Point defects in crystals that contain niobium: density of states near the Fermi level and pair interaction energy

Each row is one of 7 point defects in crystals that contain niobium. The columns give the density of states near the Fermi level and pair interaction energy. These are calculated values, obtained with r2SCAN in the unnamed plane-wave code.

```
crystal  crystal structure                                       defect  DOS within 0.4 eV of the Fermi level (states/eV per atom)  pair interaction energy, negative for attraction (eV)
NbTe2                 C2/m  middle pair of Se dopants, cell of 27 atoms                                                        0.4                                                   0.23
NbAl6W              I4/mmm     far pair of Zn dopants, cell of 32 atoms                                                        0.2                                                   0.19
Ta4NbC4               I4/m   middle pair of S dopants, cell of 36 atoms                                                        0.3                                                   0.12
Nb5C2N3                 Cm     far pair of Ta dopants, cell of 30 atoms                                                        0.4                                                   0.01
NbS                WC type   close pair of Se dopants, cell of 36 atoms                                                        0.6                                                  -0.10
NbB                   Cmcm   close pair of Al dopants, cell of 28 atoms                                                        0.3                                                  -0.11
NbB2                P6/mmm  middle pair of Al dopants, cell of 54 atoms                                                        0.3                                                  -0.47
```

The pair interaction energy does not follow the density of states near the Fermi level in any clear way in these data. NbTe2 (middle pair of Se dopants) has the highest pair interaction energy in the table, 0.23 eV. NbB2 (middle pair of Al dopants) has the lowest pair interaction energy, -0.47 eV.